Minimum direct gaps of crystals with the wurtzite structure from calculation

The minimum direct gaps in this table belong to 7 crystals with the wurtzite structure and result from calculations with PBE+D3(BJ) in Quantum ESPRESSO. You start from structures that were already relaxed with PBEsol. The formula alone fixes the mean atomic mass, so this column does not come from the calculations.

```
crystal  mean atomic mass (u)  minimum direct gap (eV)
CdTe                      120                     0.79
SnC                        65                     1.03
MgTe                       76                     2.51
AgCl                       72                     1.20
GaN                        42                     1.98
AlN                        20                     4.16
BN                         12                     8.35
```

You can see a tendency for the minimum direct gap to be smaller where the mean atomic mass is higher. Compare MgTe and SnC: the mean atomic mass is 76 u for MgTe and 65 u for SnC, while the minimum direct gap is 2.51 eV and 1.03 eV. So MgTe has the higher mean atomic mass but a larger minimum direct gap.